Calculated values (r2SCAN, the unnamed code) of the mean nearest-neighbour distance and Fermi velocity are tabulated for 14 crystals with the bcc structure.

| crystal | mean nearest-neighbour distance (Å) | mean Fermi velocity (×10⁵ m/s) |
|---|---|---|
| Sn | 3.2669 | 15.46 |
| Au | 2.8364 | 14.74 |
| Cu | 2.4610 | 11.28 |
| K | 4.6295 | 9.13 |
| Re | 2.6819 | 8.26 |
| Rb | 4.9725 | 8.25 |
| Cs | 5.4273 | 6.16 |
| Ir | 2.6802 | 5.81 |
| Th | 3.4756 | 5.28 |
| Co | 2.4232 | 5.00 |
| Zr | 3.0976 | 4.11 |
| Ra | 4.5568 | 4.00 |
| Hf | 3.0650 | 3.94 |
| La | 3.6747 | 2.94 |

No tendency linking the Fermi velocity to the mean nearest-neighbour distance can be made out from these values. Cs has the largest mean nearest-neighbour distance (5.4273 Å) and Co the smallest mean nearest-neighbour distance (2.4232 Å). The mean nearest-neighbour distance of K (4.6295 Å) is close to that of Ra (4.5568 Å). Their Fermi velocities, 9.13 ×10⁵ m/s and 4.00 ×10⁵ m/s, differ clearly.